**Crystals with the antifluorite structure compared by lattice parameter a, minimum optical phonon frequency and maximum zone-centre phonon frequency without LO shift**

The table lists lattice parameter a, minimum optical phonon frequency and maximum zone-centre phonon frequency without LO shift for 12 crystals with the antifluorite structure, all calculated at the SevenNet-l3i5 level with SevenNet 0.13.0.

\begin{tabular}{lrrr}
\hline
crystal & a (Å) & min. optical phonon at Γ (cm⁻¹) & max. phonon at Γ, no LO shift (cm⁻¹) \\
\hline
Li2O & 4.653 & 369.32 & 498.9 \\
Co2Si & 5.249 & 266.00 & 456.0 \\
Li2Se & 6.062 & 256.27 & 335.6 \\
Ni2Si & 5.313 & 209.60 & 335.4 \\
V2Ni & 5.547 & 102.29 & 286.9 \\
Pt2Si & 5.742 & 127.36 & 279.8 \\
Al2Mo & 6.128 & 198.43 & 219.4 \\
Ti2Ni & 5.828 & 195.37 & 207.2 \\
Mg2Si & 6.361 & 192.51 & 197.3 \\
Ta2Ni & 5.900 & 138.79 & 174.3 \\
Na2Se & 6.846 & 146.54 & 164.6 \\
Ba2Si & 8.075 & 48.55 & 71.2 \\
\hline
\end{tabular}

Of all entries, Ba2Si has the largest lattice parameter a (8.075 Å) and Li2O the smallest (4.653 Å). The maximum zone-centre phonon frequency without LO shift mostly runs against the lattice parameter a here, with some exceptions. Compare Li2Se with Pt2Si. The lattice parameter a of Li2Se is 6.062 Å, that of Pt2Si 5.742 Å, and yet the maximum zone-centre phonon frequency without LO shift of Li2Se (335.6 cm⁻¹) is higher than that of Pt2Si (279.8 cm⁻¹).